This page lists the distance to the site's neighbours and change in volume per atom of 10 point defects in crystals that contain platinum. I calculated all values with PET-OMat-S in UPET 0.3.1.

| crystal | crystal structure | defect | mean distance to neighbours (Å) | change in volume (%) |
|---|---|---|---|---|
| CoPtO2 | R-3m | 14.3% Cu | 1.99 | 1.38 |
| Pt3IrSi4 | Pm | 16.7% Ag | 2.71 | 1.32 |
| Al4CuPt | I422 | Ag-doped, cell of 24 atoms | 2.67 | 1.07 |
| PdPt3Si4 | Pm | 6.25% As | 2.70 | 1.04 |
| Pt4SiGe3 | Pm | 6.25% Ag | 2.78 | 0.92 |
| AuPt | WC type | Hg-doped, cell of 36 atoms | 2.89 | 0.41 |
| PtSn4 | Ccce | 25% Pd | 2.84 | 0.12 |
| AlPt3 | I4/mcm | Si-doped, cell of 32 atoms | 2.77 | -0.03 |
| FePt3 | P4/mmm | Ni-doped, cell of 32 atoms | 2.71 | -0.97 |
| PaPt3 | P6_3/mmc | Zr-doped, cell of 24 atoms | 2.92 | -1.56 |

The largest distance to the site's neighbours in the table belongs to Zr-doped PaPt3 (2.92 Å), the smallest to CoPtO2 with 14.3% Cu (1.99 Å). As a rule, the larger the distance to the site's neighbours, the smaller the change in volume per atom, although the trend is not strict.

One exception is Hg-doped AuPt: its distance to the site's neighbours is larger than that of Ni-doped FePt3 (2.89 Å against 2.71 Å), yet its change in volume per atom is larger (0.41 % against -0.97 %). With almost equal distances to the site's neighbours, 2.70 Å for PdPt3Si4 with 6.25% As and 2.71 Å for Ni-doped FePt3, the two still differ clearly in change in volume per atom: 1.04 % against -0.97 %.